Mean nearest-neighbour distance, density and formation energy of crystals of two elements

Listed below are 13 crystals of two elements together with their mean nearest-neighbour distance, density and formation energy. These values were obtained from calculations with SevenNet-0 performed in SevenNet. Unlike the other columns, the mean atomic mass was derived from the formula of each crystal rather than calculated.

| crystal | structure | mean atomic mass (u) | mean nearest-neighbour distance (Å) | density (g/cm³) | formation energy (eV/atom) |
|---|---|---|---|---|---|
| LuN | rock salt | 94.5 | 2.38 | 11.675 | −1.92 |
| GeO2 | Fd-3m | 34.9 | 1.73 | 2.725 | −1.54 |
| SnO2 | I-42d | 50.2 | 1.97 | 3.679 | −1.34 |
| La2Sb | I4/mmm | 133.2 | 3.30 | 6.726 | −0.92 |
| AlPd2 | Pnma | 79.9 | 2.58 | 8.975 | −0.83 |
| PbO2 | Pa-3 | 79.7 | 2.23 | 9.761 | −0.81 |
| AlP | NiAs type | 29.0 | 2.55 | 2.894 | −0.43 |
| ScFe2 | cubic Laves | 52.2 | 2.60 | 6.174 | −0.36 |
| MgAu2 | cubic Laves | 139.4 | 2.91 | 11.736 | −0.34 |
| Li3Ga2 | R-3m | 32.1 | 2.68 | 3.492 | −0.32 |
| TiW3 | P2/m | 149.8 | 2.69 | 15.458 | −0.21 |
| FeRh | CsCl type | 79.4 | 2.61 | 9.630 | −0.11 |
| CrNi3 | I4/mmm | 57.0 | 2.49 | 8.579 | −0.06 |

A tendency was apparent for the density to be higher in crystals whose mean atomic mass was higher. This did not hold for La2Sb and PbO2. The mean atomic mass of La2Sb, 133.2 u, exceeded that of PbO2, 79.7 u, but the density of La2Sb was lower, at 6.726 g/cm³ against 9.761 g/cm³. The lower density of La2Sb despite its heavier atoms followed from their larger volume per atom: 32.9 Å³ for La2Sb and 13.6 Å³ for PbO2.